# Data on electron affinity, band gap and ionisation energy for films that contain tin

Listed below are 7 films that contain tin with their electron affinity, band gap and ionisation energy, all calculated with LDA in GPAW. Geometries come from an earlier relaxation with PBE.

| crystal | crystal structure | film | electron affinity (eV) | band gap (eV) | ionisation energy (eV) |
|---|---|---|---|---|---|
| SnO2(001) | rutile | 4.9 Å | 6.11 | 0.2 | 6.3 |
| SnF2(001) | P4_12_12 | 8.5 Å | 1.99 | 4.0 | 5.9 |
| GeSnTeS(11-20) | R3m | 4.2 Å | 4.07 | 1.0 | 5.1 |
| CdSnSb2(11-20) | R3m | 4.7 Å | 4.31 | 0.7 | 5.0 |
| Sn3Te2Se(11-20) | P-3m1 | 8.9 Å | 4.26 | 0.6 | 4.8 |
| Si3Sn(11-20) | P3m1 | 12.2 Å, H-capped | 3.80 | 0.7 | 4.5 |
| SiSn(100) | Pmm2 | 14.9 Å, H-capped | 3.82 | 0.6 | 4.4 |

Values of band gap range from 0.2 eV for SnO2(001) up to 4.0 eV for SnF2(001). Crystals with a larger band gap mostly have a smaller electron affinity, though there are exceptions. For CdSnSb2(11-20) (band gap 0.7 eV, electron affinity 4.31 eV) and SiSn(100) (band gap 0.6 eV, electron affinity 3.82 eV), the tendency fails: the larger band gap belongs to CdSnSb2(11-20), yet its electron affinity is larger.